Values of bulk modulus, volume per atom, effective hole mass and formation energy were computed with r2SCAN in the unnamed plane-wave code for 9 crystals that contain gallium. They are listed below.

\begin{tabular}{lrrrr}
\hline
crystal & bulk modulus (GPa) & volume per atom (Å³) & hole mass (mₑ) & formation energy (eV/atom) \\
\hline
GaAg2BTeSe3 (P1) & 50.54 & 23.2 & 0.27 & -0.27 \\
GaInAsP (Pmm2) & 70.03 & 24.2 & 0.13 & -0.41 \\
GaIn5P6 (P31m) & 70.81 & 24.8 & 0.22 & -0.39 \\
Ga2AsP (P-4m2) & 79.91 & 21.5 & 0.18 & -0.48 \\
Ga5AsP3N (Imm2) & 95.97 & 18.6 & 0.20 & -0.39 \\
GaBP2 (Pmc2\_1) & 118.10 & 15.6 & 0.32 & -0.32 \\
YMgGaSnN4 (Pm) & 133.47 & 14.2 & 2.38 & -0.75 \\
AlGaIn4N6 (P3m1) & 155.28 & 14.0 & 0.24 & -0.36 \\
LuAlGa2O6 (R3) & 199.72 & 10.1 & 2.74 & -2.77 \\
\hline
\end{tabular}

The highest bulk modulus in the table is that of LuAlGa2O6, 199.72 GPa, and the lowest is that of GaAg2BTeSe3, 50.54 GPa. Crystals with a larger volume per atom mostly have a lower bulk modulus. GaIn5P6 has a larger volume per atom than GaAg2BTeSe3 (24.8 Å³ against 23.2 Å³), but its bulk modulus is higher (70.81 GPa against 50.54 GPa).